**Calculated density of states near the Fermi level and Fermi velocity of crystals that contain tungsten**

Here we consider 7 crystals that contain tungsten and report their density of states near the Fermi level and Fermi velocity, which were calculated at the optB88-vdW level with CP2K. Before these calculations, the crystal structures had been relaxed with PBEsol. The mean atomic mass is not a result of the calculations but follows directly from the chemical formula.

| crystal | structure | DOS within 0.2 eV of the Fermi level (states/eV per atom) | mean Fermi velocity (×10⁵ m/s) | mean atomic mass (u) |
|---|---|---|---|---|
| Pt2W | Immm | 0.6 | 5.72 | 191 |
| W2Mo | CdI2 type | 0.5 | 7.86 | 155 |
| AlW3 | R-3m | 0.7 | 4.70 | 145 |
| WMoC | R3m | 0.5 | 5.74 | 97 |
| Ti2W | I4/mmm | 1.7 | 2.78 | 93 |
| ZrWC2 | P-6m2 | 0.6 | 3.09 | 75 |
| WSiC2 | R3m | 0.4 | 3.40 | 59 |

In most cases, a crystal with a higher Fermi velocity than another also has a higher mean atomic mass. Among the departures from this tendency is WSiC2. Its Fermi velocity of 3.40 ×10⁵ m/s exceeds the 2.78 ×10⁵ m/s of Ti2W, whereas its mean atomic mass (59 u) is lower than the 93 u found for Ti2W. The crystals Pt2W and WMoC have nearly the same Fermi velocity, 5.72 ×10⁵ m/s and 5.74 ×10⁵ m/s, yet their mean atomic masses differ clearly, at 191 u and 97 u.